Change in volume per atom and maximum gap near the Fermi level of point defects in crystals that contain silicon, as calculated

For 19 point defects in crystals that contain silicon we calculated the change in volume per atom and maximum gap near the Fermi level with r2SCAN in VASP 6.6.1, and the table collects the results.

| crystal | crystal structure | defect | change in volume (%) | max. gap near the Fermi level (eV) |
|---|---|---|---|---|
| Si7Ge | Pm | Ga-doped, cell of 32 atoms | 0.013 | 0.334 |
| Si | diamond | 6.25% Sb | 3.054 | 0.401 |
| SiGe4 | C2/m | 16.7% As | 1.277 | 0.484 |
| Si13Ge | Cm | 7.69% P | −1.797 | 0.540 |
| Si7Sn | I-42m | Ga-doped, cell of 32 atoms | −1.358 | 0.583 |
| Si6GeC5 | P31m | 5.56% Bi | 4.057 | 0.610 |
| TiSiC2 | P3m1 | Sb-doped, cell of 48 atoms | 1.765 | 1.066 |
| TiPtSi | half-Heusler | Au-doped, cell of 24 atoms | 0.749 | 1.094 |
| Si4SnC5 | P3m1 | B-doped, cell of 40 atoms | −1.675 | 1.466 |
| SiC3 | P3m1 | As-doped, cell of 36 atoms | 0.710 | 1.474 |
| CdSiP2 | I-42d | Ga-doped, cell of 32 atoms | 0.857 | 1.596 |
| SiGeSn2O8 | Immm | F-doped, cell of 24 atoms | 3.540 | 1.702 |
| TiSi2GeO8 | Pm | Ga-doped, cell of 48 atoms | 0.619 | 1.918 |
| SiGeSnN4 | Imma | Sb-doped, cell of 28 atoms | 3.239 | 2.028 |
| Si4PbC5 | I-4 | 5% N | −0.390 | 2.327 |
| SiC | wurtzite | P-doped, cell of 48 atoms | 2.401 | 2.405 |
| HfSi2SnO8 | I-4m2 | 25% In | 7.464 | 3.095 |
| SiGeO4 | Cm | 25% B | −6.696 | 4.518 |
| KAlSiO4 | P31c | 16.7% Ba | 0.662 | 5.105 |

The change in volume per atom is largest for HfSi2SnO8 with 25% In (7.464 %) and smallest for SiGeO4 with 25% B (−6.696 %). If you look for a relation between the change in volume per atom and the maximum gap near the Fermi level here, you won't find a clear one.